Single layers that contain selenium: mean nearest-neighbour distance and density of states near the Fermi level

Below are 8 single layers that contain selenium with their mean nearest-neighbour distance and density of states near the Fermi level, calculated with PBE using VASP.

```
crystal     mean nearest-neighbour distance (Å)  DOS within 0.2 eV of the Fermi level (states/eV per atom)
HfTeSe2                                   2.677                                                      0.099
ZrSnSe4                                   2.714                                                      0.207
NbSn2Se5S                                 2.609                                                      0.221
HfTaSe2S2                                 2.539                                                      0.352
HfNbTe2Se2                                2.700                                                      0.537
CuSe                                      2.448                                                      0.734
Ta3Se5S                                   2.551                                                      0.793
CoSe                                      2.307                                                      0.887
```

Ordering the crystals by rising mean nearest-neighbour distance puts them roughly in order of falling density of states near the Fermi level. HfNbTe2Se2 and NbSn2Se5S run the other way. The mean nearest-neighbour distance of HfNbTe2Se2, at 2.700 Å, is larger than the 2.609 Å of NbSn2Se5S, yet the density of states near the Fermi level of HfNbTe2Se2 is higher, at 0.537 states/eV per atom against 0.221 states/eV per atom. ZrSnSe4 and HfNbTe2Se2 have nearly the same mean nearest-neighbour distance (2.714 Å and 2.700 Å) but clearly different density of states near the Fermi level (0.207 states/eV per atom and 0.537 states/eV per atom). The range of density of states near the Fermi level runs from 0.099 states/eV per atom for HfTeSe2 up to 0.887 states/eV per atom for CoSe.